For 13 films with (11-20) faces, the table gives the minimum direct gap and electron affinity. The calculations used HSEsol as implemented in VASP 6.6.1. Structural relaxation had been done with LDA before these calculations.

```
crystal           crystal structure                    film  minimum direct gap (eV)  electron affinity (eV)
BP(11-20)                  wurtzite                   4.7 Å                     1.47                     5.4
Al2InSb3(11-20)                P3m1                   6.6 Å                     0.83                     4.8
AlIn2Sb3(11-20)                P3m1                   6.7 Å                     0.94                     4.6
CdHgSeS(11-20)                  R3m                   8.4 Å                     1.89                     4.3
Hg2TeSe(11-20)                 P3m1                   6.6 Å                     1.78                     4.0
Cd2TeSe(11-20)                 P3m1                  11.0 Å                     2.10                     3.9
Na2YTlF8(11-20)                   –  8 Å, Tl at the surface                     5.67                     3.8
NaNbSeS(11-20)                P-6m2                   8.5 Å                     0.64                     3.6
TlBiTeSe(11-20)                 R3m                   4.3 Å                     1.76                     3.4
MgSnSeS(11-20)                  R3m                   3.9 Å                     3.22                     2.7
ScAlCu2O4(11-20)              P-3m1                   7.5 Å                     3.10                     1.9
ScAlN2(11-20)                   R3m                   9.7 Å                     3.15                     1.8
NaYF4(11-20)                   R-3m                   3.8 Å                     8.46                     1.2
```

NaYF4(11-20) has the largest minimum direct gap, at 8.46 eV, and NaNbSeS(11-20) the smallest, at 0.64 eV. The electron affinity tends to be smaller in crystals whose minimum direct gap is larger. The tendency does not hold for CdHgSeS(11-20) and NaNbSeS(11-20). Although the minimum direct gap of CdHgSeS(11-20) is larger (1.89 eV against 0.64 eV), its electron affinity is larger (4.3 eV against 3.6 eV). Averaged over the 3 crystals that contain sodium, the minimum direct gap is 4.92 eV. The other crystals average 2.02 eV.